For 10 crystals that contain zirconium, the table gives the density, mean nearest-neighbour distance and density of states near the Fermi level as calculated with r2SCAN in the unnamed plane-wave code.

| crystal | density (g/cm³) | mean nearest-neighbour distance (Å) | DOS within 0.2 eV of the Fermi level (states/eV per atom) |
|---|---|---|---|
| Zr5C2N3 (P-6m2) | 6.77 | 2.3298 | 0.44 |
| ZrHfNb2N4 (P3m1) | 9.47 | 2.2200 | 0.26 |
| Zr4CN3 (Pm-3m) | 7.07 | 2.3085 | 0.29 |
| ZrTi2VSi4 (Pmm2) | 4.73 | 2.5576 | 0.50 |
| Zr3Bi (P6_3/mmc) | 8.72 | 3.1339 | 1.19 |
| ZrTaC2 (P-4m2) | 8.14 | 2.1141 | 0.33 |
| ZrHfN2 (Pmmn) | 10.44 | 2.2670 | 0.22 |
| ZrNbGe2O6 (Pmm2) | 5.17 | 1.9881 | 0.22 |
| ZrF2 (I4/mmm) | 5.64 | 2.3233 | 0.66 |
| ZrTaC2 (P4/mmm) | 10.27 | 2.2838 | 0.27 |

A higher density of states near the Fermi level generally goes with a larger mean nearest-neighbour distance. Compare ZrTaC2 (P-4m2) with ZrHfN2: the density of states near the Fermi level is 0.33 states/eV per atom and 0.22 states/eV per atom, so ZrTaC2 (P-4m2) has the higher density of states near the Fermi level. The mean nearest-neighbour distance of ZrTaC2 (P-4m2) (2.1141 Å) is nevertheless smaller than that of ZrHfN2 (2.2670 Å).